The table below lists the longitudinal speed of sound, Poisson's ratio, Debye temperature and effective electron mass of 10 crystals that contain rubidium, all calculated with PBEsol in VASP 6.6.1.

\begin{tabular}{lrrrrr}
\hline
crystal & structure & longitudinal speed of sound (km/s) & Poisson's ratio & elastic Debye temperature (K) & electron mass (mₑ) \\
\hline
Rb3KH4 & Pm-3m & 3.222 & 0.2060 & 220 & 0.50 \\
RbH & rock salt & 2.993 & 0.2063 & 202 & 0.46 \\
RbBiSe2 & R-3m & 3.213 & 0.2632 & 191 & 0.17 \\
Cs3RbI2Br2 & I4mm & 2.346 & 0.2635 & 128 & 0.29 \\
RbPF6 & R-3 & 2.754 & 0.2720 & 210 & 0.60 \\
RbKF2 & P4/mmm & 4.003 & 0.2806 & 268 & 0.50 \\
Rb2KNaS6 & Cm & 3.438 & 0.2903 & 209 & 0.60 \\
RbLiI2 & P4/mmm & 2.531 & 0.2944 & 133 & 0.35 \\
Rb2KNb3O9 & P3m1 & 5.590 & 0.3484 & 382 & 0.79 \\
RbAg3Br4 & Pm-3m & 2.932 & 0.3697 & 150 & 0.20 \\
\hline
\end{tabular}

The effective electron mass spans from 0.17 mₑ for RbBiSe2 up to 0.79 mₑ for Rb2KNb3O9. On the whole, Debye temperature and effective electron mass rise together here: a higher Debye temperature usually comes with a larger effective electron mass. One exception is Rb3KH4. Its Debye temperature is higher than that of Rb2KNaS6 (220 K against 209 K), yet its effective electron mass is smaller (0.50 mₑ against 0.60 mₑ). The same happens with RbBiSe2 and Cs3RbI2Br2. Although RbBiSe2 has a higher Debye temperature than Cs3RbI2Br2 (191 K versus 128 K), its effective electron mass of 0.17 mₑ is smaller than that of Cs3RbI2Br2, which is 0.29 mₑ. The mean effective electron mass is 0.60 mₑ for the 4 crystals that contain potassium and 0.34 mₑ for all the others.